The band gap, formation energy, density and volume per atom of crystals of space group I-43m compared

In the table that follows, each of 13 crystals of space group I-43m is listed with its band gap, formation energy, density and volume per atom, as calculated in VASP with PBE.

| crystal | band gap (eV) | formation energy (eV/atom) | density (g/cm³) | volume per atom (Å³) |
|---|---|---|---|---|
| Zn8Co5 | 0.0 | -0.002 | 8.2 | 12.806 |
| Zn8Cu5 | 0.0 | -0.092 | 8.0 | 13.482 |
| Mg4Al6SO12 | 4.1 | -2.842 | 2.5 | 13.922 |
| Al6Cd4SO12 | 2.7 | -2.342 | 3.9 | 15.549 |
| Zn8Au5 | 0.0 | -0.169 | 12.0 | 16.108 |
| Ca4Al6SO12 | 3.7 | -3.006 | 2.4 | 16.361 |
| Na3SbS4 | 1.9 | -0.762 | 2.8 | 23.740 |
| Na3PSe4 | 1.1 | -0.757 | 3.4 | 25.109 |
| Na3NbSe4 | 1.3 | -0.965 | 3.8 | 26.374 |
| Na3TaSe4 | 1.6 | -0.972 | 4.4 | 26.589 |
| Na3SbSe4 | 1.0 | -0.728 | 3.9 | 27.012 |
| In3SbS4 | 0.6 | -0.146 | 4.2 | 29.289 |
| Tl3SbS4 | 1.4 | -0.276 | 5.8 | 30.663 |

The volume per atom ranges from 12.806 Å³ for Zn8Co5 up to 30.663 Å³ for Tl3SbS4. If we compare the volume per atom with the density, no clear pattern emerges from these crystals. To find a density, we divide the mean atomic mass by the volume per atom. If the mass is given in u and the volume in Å³, the result must be multiplied by 1.6605 to obtain g/cm³. Among the crystals, 3 contain zinc. Their mean volume per atom is 14.132 Å³, against 23.461 Å³ for the others. Compare Zn8Au5 and Ca4Al6SO12. Their volume per atom is almost equal (16.108 Å³ and 16.361 Å³), while the density is 12.0 g/cm³ for the first and 2.4 g/cm³ for the second.